The table below gives the net spin moment per atom, density and mean nearest-neighbour distance of 12 crystals that contain cobalt, all calculated with PBEsol in the unnamed plane-wave code.

```
crystal              net moment per atom (μB)  density (g/cm³)  mean nearest-neighbour distance (Å)
FeCoPt6 (P4mm)                          0.000             18.8                                2.704
ThCo3 (R-3m)                            0.155             12.1                                2.520
Zr2TaCo3 (Cm)                           0.158              9.8                                2.426
ZnCoPb2S4 (P4/mmm)                      0.219              5.8                                2.362
FeCoB2 (Pmn2_1)                         0.261              7.4                                1.950
MnCoSn2 (Imm2)                          0.652              8.5                                2.589
AlCo3Ni4 (P2/m)                         0.751              8.5                                2.415
TiMnCo4Sn2 (P4/mmm)                     0.875              9.0                                2.580
Co3Ni8Pt (C2/m)                         0.894             10.7                                2.451
FeCoSi (P-3m1)                          0.916              7.5                                2.367
MnFe3CoNi3 (Pmm2)                       1.701              8.7                                2.395
GdCo3Ni2 (Cmmm)                         1.972              9.5                                2.441
```

There is no obvious link between the density and the net spin moment per atom here. The net spin moment per atom ranges from 0.000 μB for FeCoPt6 up to 1.972 μB for GdCo3Ni2.